The table below lists change in volume per atom, distance to the site's neighbours and substitution energy for 10 arsenic-doped crystals, all calculated with PET-OMat-S in UPET.

| crystal | crystal structure | defect | change in volume (%) | mean distance to neighbours (Å) | substitution energy (eV) |
|---|---|---|---|---|---|
| GaAlN2 | Cm | As-doped, cell of 24 atoms | 7.45 | 2.2660 | 4.521 |
| CN | Pnnm | As-doped, cell of 32 atoms | 7.06 | 1.7709 | 5.981 |
| TaSiC2 | P3m1 | As-doped, cell of 36 atoms | 2.76 | 2.4550 | 1.007 |
| Li3PO4 | Pmn2_1 | As-doped, cell of 32 atoms | 2.30 | 1.7222 | 3.997 |
| BaS | rock salt | As-doped, cell of 32 atoms | 1.04 | 3.2631 | 2.837 |
| Ba2AgSi3 | Fddd | As-doped, cell of 24 atoms | 0.33 | 2.5687 | −0.551 |
| Si7Ge9 | P3m1 | As-doped, cell of 48 atoms | 0.14 | 2.4890 | 0.216 |
| CaSe | rock salt | As-doped, cell of 32 atoms | 0.03 | 2.9226 | 2.511 |
| Ti4Co7Ge6 | Im-3m | As-doped, cell of 34 atoms | 0.03 | 2.3590 | −0.206 |
| Au5Sn | R32 | As-doped, cell of 24 atoms | −1.03 | 2.9674 | 0.972 |

The change in volume per atom runs from −1.03 % for As-doped Au5Sn up to 7.45 % for As-doped GaAlN2. As a rule, crystals with a higher substitution energy here also have a larger change in volume per atom, though not every pair follows it. The tendency does not hold for As-doped Au5Sn compared with As-doped Ba2AgSi3. Although the substitution energy of As-doped Au5Sn is higher, at 0.972 eV against −0.551 eV, its change in volume per atom of −1.03 % is smaller than the 0.33 % of As-doped Ba2AgSi3. The defects are neutral, and their energies are for atoms exchanged with the pure elements.